**Distance to the site's neighbours and change in volume per atom of vanadium-doped crystals that contain sulfur**

We calculated the distance to the site's neighbours and change in volume per atom of 8 vanadium-doped crystals that contain sulfur with PET-OMat-S+D3(BJ) in UPET. The table gives the values.

| crystal | crystal structure | defect | mean distance to neighbours (Å) | change in volume (%) |
|---|---|---|---|---|
| BaAu2SnS4 | C222_1 | V-doped, cell of 32 atoms | 2.24 | -1.4 |
| CuSbS2 | Pnma | V-doped, cell of 32 atoms | 2.30 | 0.4 |
| WMoS4 | P-6m2 | V-doped, −1% biaxial strain in the (0001) plane, cell of 24 atoms | 2.34 | -0.8 |
| ZrTiS4 | P-3m1 | V-doped, cell of 24 atoms | 2.40 | -1.4 |
| WMoSe3S | P3m1 | V-doped, cell of 24 atoms | 2.42 | -0.8 |
| ZrSnSe2S2 | P3m1 | V-doped, cell of 24 atoms | 2.47 | -2.7 |
| ZrHf3Se3S5 | Cm | V-doped, cell of 24 atoms | 2.47 | -2.8 |
| HfSeS | P3m1 | V-doped, cell of 27 atoms | 2.49 | -2.2 |

V-doped HfSeS gave the largest distance to the site's neighbours of all the crystals listed (2.49 Å), and V-doped BaAu2SnS4 gave the smallest distance to the site's neighbours (2.24 Å). Crystals with a larger change in volume per atom mostly had a smaller distance to the site's neighbours. Against this tendency, V-doped WMoS4 had a larger change in volume per atom than V-doped BaAu2SnS4 (-0.8 % against -1.4 %) but a distance to the site's neighbours that was larger (2.34 Å against 2.24 Å).